Computed values of density of states near the Fermi level, net spin moment per atom and degree of spin polarisation near the Fermi level for crystals of three elements

This table holds calculated density of states near the Fermi level, net spin moment per atom and degree of spin polarisation near the Fermi level for 7 crystals of three elements. I ran the calculations in the unnamed plane-wave code at the RPBE level. I had relaxed the crystal structures with PBEsol before these calculations. No calculation was needed for the mean atomic mass, since the formula fixes it.

| crystal | DOS within 0.2 eV of the Fermi level (states/eV per atom) | mean atomic mass (u) | net moment per atom (μB) | degree of spin polarisation (%) |
|---|---|---|---|---|
| MnCuF4 (Cmmm) | 0.45 | 32.41 | 0.67 | 100.00 |
| MnCrF4 (Cmmm) | 0.32 | 30.49 | 0.17 | 100.00 |
| CoNi2Pt (Cmmm) | 1.33 | 92.85 | 0.85 | 69.75 |
| FeNi2Pt (Cmmm) | 1.02 | 92.08 | 1.12 | 61.43 |
| LaMnZn2 (P4/mmm) | 0.76 | 81.15 | 0.82 | 12.94 |
| Fe2NiRu (P4/mmm) | 1.22 | 67.86 | 1.32 | 11.64 |
| MnNi2Pt (Cmmm) | 0.82 | 91.85 | 1.29 | 9.11 |

I find that a higher degree of spin polarisation near the Fermi level usually goes with a smaller net spin moment per atom here. I note CoNi2Pt and LaMnZn2 as one departure from the rule. The degree of spin polarisation near the Fermi level of CoNi2Pt (69.75 %) is higher than that of LaMnZn2 (12.94 %), and still its net spin moment per atom, 0.85 μB, is larger than 0.82 μB.